**Survey of maximum atomic spin moments in crystals of space group P3m1**

For this screening we calculated the maximum atomic spin moments of 6 crystals of space group P3m1 using r2SCAN+rVV10 as implemented in the unnamed plane-wave code, and the results are collected in the table. Before these calculations, all structures had been relaxed with rVV10. The mean atomic mass listed for each crystal is fixed by its formula and is not an outcome of the calculations.

| crystal | mean atomic mass (u) | max. spin moment of an atom (μB) |
|---|---|---|
| Cd2FeBr5Cl | 79.5 | 3.62 |
| V2Ge2Te5 | 98.3 | 2.57 |
| In3Co2Au3 | 131.7 | 2.05 |
| VGe2BiS5 | 62.8 | 1.96 |
| VTeS | 70.2 | 1.45 |
| TaReTeSe3 | 121.9 | 0.61 |

The largest maximum atomic spin moment belongs to Cd2FeBr5Cl and the smallest maximum atomic spin moment to TaReTeSe3, with 3.62 μB and 0.61 μB respectively. In this table, the mean atomic mass and the maximum atomic spin moment show no clear relation to each other.